### Computed density and formation energy of crystals that contain sulfur

For 10 crystals that contain sulfur, the table gives the density and formation energy. The values come from calculations with optB88-vdW, carried out in SIESTA. No calculation enters the mean atomic mass. It is derived from the formula of each crystal.

| crystal | mean atomic mass (u) | density (g/cm³) | formation energy (eV/atom) |
|---|---|---|---|
| Pb2SeS (R-3m) | 131.4 | 7.609 | -0.7284 |
| ZrSnS4 (Imma) | 56.4 | 3.885 | -1.1613 |
| HfSeS (P2/m) | 96.5 | 6.737 | -1.6920 |
| ZrSeS (P2/m) | 67.4 | 4.633 | -1.7058 |
| CdSnS2 (P-6m2) | 73.8 | 3.932 | -0.4604 |
| Hf3As2S3 (P-62m) | 97.7 | 7.843 | -1.2656 |
| Zr2TeS3 (P3m1) | 67.7 | 4.476 | -1.6338 |
| Hg7Se3S4 (R3m) | 126.4 | 7.362 | -0.3505 |
| CdS (rock salt) | 72.2 | 5.739 | -0.7494 |
| BaZnSO (Cmcm) | 62.7 | 5.216 | -2.1292 |

Of all crystals in the table, Hf3As2S3 has the highest density, at 7.843 g/cm³. The lowest density belongs to ZrSnS4, at 3.885 g/cm³. On the whole, the crystals with the higher density are also those with the higher mean atomic mass. Compare BaZnSO with CdSnS2. The density is 5.216 g/cm³ for BaZnSO and 3.932 g/cm³ for CdSnS2. The mean atomic mass, however, is 62.7 u for BaZnSO and 73.8 u for CdSnS2, so it is lower for BaZnSO. The atoms in CdSnS2 are heavier than those in BaZnSO. They also occupy more room, 31.174 Å³ per atom against 19.959 Å³. The volume difference is the larger effect, and it makes CdSnS2 the less dense crystal. A mean density of 4.331 g/cm³ holds for the 3 crystals that contain zirconium. The rest have a mean of 6.348 g/cm³.